Crystals of two elements compared by density and volume per atom

For 15 crystals of two elements we tabulate the density and volume per atom. These are computed results, obtained with BLYP+D3(BJ) using the unnamed code. The mean atomic mass in the table is not a calculated result. It follows directly from the chemical formula.

| crystal | density (g/cm³) | mean atomic mass (u) | volume per atom (Å³) |
|---|---|---|---|
| HgS (rock salt) | 9.09 | 116.33 | 21.2 |
| CuI (Cmcm) | 6.43 | 95.22 | 24.6 |
| CuI (zinc blende) | 5.92 | 95.22 | 26.7 |
| InAs (rock salt) | 6.79 | 94.87 | 23.2 |
| SnO2 (rutile) | 6.69 | 50.24 | 12.5 |
| ZnS (zinc blende) | 4.15 | 48.72 | 19.5 |
| ZnS (P6_3mc) | 4.14 | 48.72 | 19.5 |
| Ni2Si (Pnma) | 7.53 | 48.49 | 10.7 |
| Mn3Si (Fm-3m) | 7.34 | 48.22 | 10.9 |
| Ti3Si (Fm-3m) | 5.01 | 42.92 | 14.2 |
| TiO2 (Pbcn) | 4.29 | 26.62 | 10.3 |
| MgSi (P4/mmm) | 2.67 | 26.20 | 16.3 |
| LiCl (rock salt) | 2.27 | 21.20 | 15.5 |
| BeS (zinc blende) | 2.47 | 20.54 | 13.8 |
| SiC (P6_3mc) | 3.25 | 20.05 | 10.2 |

As a general trend, a crystal with a higher mean atomic mass tends to have a higher density too. One case running against this is CuI (zinc blende), whose mean atomic mass (95.22 u) exceeds that of Ni2Si (48.49 u) while its density (5.92 g/cm³) is lower than that of Ni2Si (7.53 g/cm³).

It may seem odd that CuI (zinc blende), with the heavier atoms, is less dense than Ni2Si. The explanation is simply that its atoms take up more room (26.7 Å³ against 10.7 Å³), and density is mean atomic mass over volume per atom. Compare ZnS (zinc blende) and Mn3Si: their mean atomic masses are almost equal, at 48.72 u and 48.22 u, whereas their densities differ markedly, at 4.15 g/cm³ and 7.34 g/cm³. The highest density in the table belongs to HgS, at 9.09 g/cm³, and the lowest to LiCl, at 2.27 g/cm³.